**Point defects in crystals that contain gallium: calculated distance to the site's neighbours and change in volume per atom**

The distance to the site's neighbours and change in volume per atom of 20 point defects in crystals that contain gallium were calculated with PET-OMat-S+D3(BJ), using UPET 0.3.1, and are collected in the table.

| crystal | crystal structure | defect | mean distance to neighbours (Å) | change in volume (%) |
|---|---|---|---|---|
| GaInAsP | Pmm2 | Zn-doped, cell of 32 atoms | 2.410 | -1.741 |
| Ga2TeSe | P3m1 | 12.5% Zn | 2.580 | -1.549 |
| GaInP2 | P3m1 | Zn-doped, cell of 36 atoms | 2.404 | -0.295 |
| GaIn3P4 | R3m | Cd-doped, cell of 32 atoms | 2.515 | -0.063 |
| GaBP2 | P3m1 | Se-doped, +0.5% biaxial strain in the (0001) plane, cell of 36 atoms | 2.378 | 0.268 |
| AlGaSbAs | Pmm2 | 12.5% Ti, −3% biaxial strain in the (001) plane | 2.572 | 0.383 |
| Ga2In2TeSe3 | P3m1 | Cd-doped, cell of 32 atoms | 2.692 | 0.465 |
| GaIn3Se3S | P3m1 | Br-doped, −1.5% biaxial strain in the (0001) plane, cell of 32 atoms | 2.689 | 0.603 |
| Ga3InS4 | P3m1 | As-doped, cell of 32 atoms | 2.414 | 0.827 |
| GaInSe2 | R3m | Pb-doped, cell of 28 atoms | 2.739 | 0.833 |
| InGaZnO4 | R3m | Ge-doped, cell of 28 atoms | 1.899 | 0.885 |
| GaInS2 | P-6m2 | 25% Br | 2.875 | 1.017 |
| Al2Ga3InAs6 | P3m1 | Pb-doped, cell of 48 atoms | 2.716 | 1.529 |
| AlGa2As3 | P3m1 | 4.17% Bi | 2.641 | 1.531 |
| GaInTeSe | P-6m2 | 25% Bi | 2.998 | 1.838 |
| Ga5As4P | R3m | Sn-doped, cell of 40 atoms | 2.554 | 1.948 |
| Ga5BAs6 | P3m1 | Ge-doped, cell of 48 atoms | 2.438 | 2.124 |
| Ga2AsP | Pmn2_1 | Te-doped, cell of 32 atoms | 2.674 | 2.695 |
| AgGaS2 | I-42d | 25% In | 2.466 | 3.363 |
| Al2Ga2GeO8 | C2/m | Cl-doped, cell of 26 atoms | 2.454 | 3.585 |

Sorting the crystals by distance to the site's neighbours does not produce any clear ordering in change in volume per atom. The mean distance to the site's neighbours is 2.740 Å among the 5 crystals that contain selenium and 2.494 Å among the remainder. GaInTeSe with 25% Bi has the largest distance to the site's neighbours in the table (2.998 Å), and Ge-doped InGaZnO4 the smallest distance to the site's neighbours (1.899 Å).